**The density and volume per atom of crystals that contain hafnium**

In this section we turn to 6 crystals that contain hafnium, whose density and volume per atom were calculated with LDA+U using Quantum ESPRESSO 7.5 and are set out in the table below. Unlike the other columns, the mean atomic mass requires no calculation of this kind, since it is fixed by the formula alone.

```
crystal,structure,density (g/cm³),mean atomic mass (u),volume per atom (Å³)
ZrHfTi6O16,Pmmm,5.2,33.9,10.79
HfTi3O8,Immm,5.8,37.5,10.75
HfTiO4,I-4m2,6.5,48.4,12.41
HfTiS6,Pm,4.7,52.3,18.46
Ba2HfTiO6,Fm-3m,7.5,59.7,13.16
HfS3,P2_1/m,5.9,68.7,19.24
```

The mean atomic mass and the volume per atom tend to go together: where the mean atomic mass is higher, the volume per atom is mostly larger as well. The tendency does not hold everywhere. Compared with ZrHfTi6O16, HfTi3O8 has the higher mean atomic mass (37.5 u against 33.9 u) but a volume per atom that is smaller, 10.75 Å³ against 10.79 Å³. The volumes per atom range from 10.75 Å³ for HfTi3O8 up to 19.24 Å³ for HfS3.